**Minimum direct gap and electron affinity of single layers that contain tellurium**

Listed below are 7 single layers that contain tellurium with their minimum direct gap and electron affinity, each worked out in the unnamed plane-wave code with rVV10.

| crystal | minimum direct gap (eV) | electron affinity (eV) |
|---|---|---|
| ScInTe3 | 0.622 | 4.85 |
| Sc2TeSe2 | 1.361 | 4.71 |
| Bi5SbTe9 | 1.132 | 4.63 |
| GeSbTe3 | 1.101 | 4.51 |
| ThTe2I2 | 1.397 | 4.24 |
| SiTe2 | 1.225 | 3.99 |
| Al2GaTe3 | 1.551 | 3.59 |

The electron affinity and the minimum direct gap mostly pull in opposite directions here: a larger electron affinity usually comes with a smaller minimum direct gap. Sc2TeSe2 goes against this: its electron affinity is larger than that of GeSbTe3 (4.71 eV against 4.51 eV), yet its minimum direct gap is larger (1.361 eV against 1.101 eV).